## A comparison of minimum direct gap and ionisation energy among films with (11-20) faces

Here we give the minimum direct gap and ionisation energy for 12 films with (11-20) faces. These are calculated values, obtained with WC in SIESTA. Before these calculations, all structures were relaxed with a different method, PBE.

```
crystal,crystal structure,film,minimum direct gap (eV),ionisation energy (eV)
CsK3Cl4(11-20),R-3m,4.6 Å,5.2,5.7
BN(11-20),wurtzite,6.4 Å,3.9,6.5
Na2TaNbO6(11-20),R-3,5.5 Å,3.4,5.7
Mg3ZnO4(11-20),P3m1,8.2 Å,2.4,5.3
MgZnO2(11-20),P3m1,9.9 Å,2.1,5.5
Zn5Te3Se2(11-20),R3m,8.5 Å,1.9,5.4
ZnAlInO4(11-20),R3m,6.6 Å,1.8,6.2
ZnCdTe2(11-20),P3m1,11.3 Å,1.6,5.4
Ga2InAs3(11-20),P3m1,8.4 Å,1.1,4.9
HgSnCO(11-20),R3m,7.2 Å,0.8,5.0
Al2In3As2P3(11-20),R3m,6.2 Å,0.6,5.2
InCuSeS(11-20),P3m1,8.0 Å,0.3,5.0
```

There is a general trend for the minimum direct gap and the ionisation energy to rise together, although it does not hold for every crystal. The trend has exceptions. Mg3ZnO4(11-20) has a larger minimum direct gap than ZnAlInO4(11-20) (2.4 eV against 1.8 eV), yet its ionisation energy, 5.3 eV, is lower than that of ZnAlInO4(11-20), 6.2 eV. Ga2InAs3(11-20) and BN(11-20) mark the lower and upper limits of the ionisation energy, with 4.9 eV and 6.5 eV respectively.